### Crystals of space group P-3m1 and their calculated mean nearest-neighbour distance and bulk modulus

For 10 crystals of space group P-3m1, the table gives the mean nearest-neighbour distance and bulk modulus. These are calculated values, obtained with LDA in CP2K. The mean atomic mass is fixed by the composition, so it is given here without any calculation.

```
crystal   mean nearest-neighbour distance (Å)  mean atomic mass (u)  bulk modulus (GPa)
CdH2O2                                 1.2439                    29               63.49
Al2SeS                                 2.3630                    41               34.06
Ga2S3                                  2.3801                    47               50.10
In2S3                                  2.5557                    65               42.33
ZrSeS                                  2.5928                    67               39.67
Sc2Se3                                 2.6105                    65               35.72
Sb2S3                                  2.6932                    68               42.79
GePb2Se3                               2.8921                   121               62.36
BiSe                                   2.9118                   144               47.64
SbTe                                   3.0099                   125               45.23
```

There is a tendency for the mean nearest-neighbour distance and the mean atomic mass to rise together: crystals with a larger mean nearest-neighbour distance usually have a higher mean atomic mass. Sc2Se3 and ZrSeS go against the tendency. Although the mean nearest-neighbour distance of Sc2Se3 is larger (2.6105 Å versus 2.5928 Å), its mean atomic mass is lower than that of ZrSeS (65 u versus 67 u). The mean nearest-neighbour distance ranges from 1.2439 Å for CdH2O2 up to 3.0099 Å for SbTe.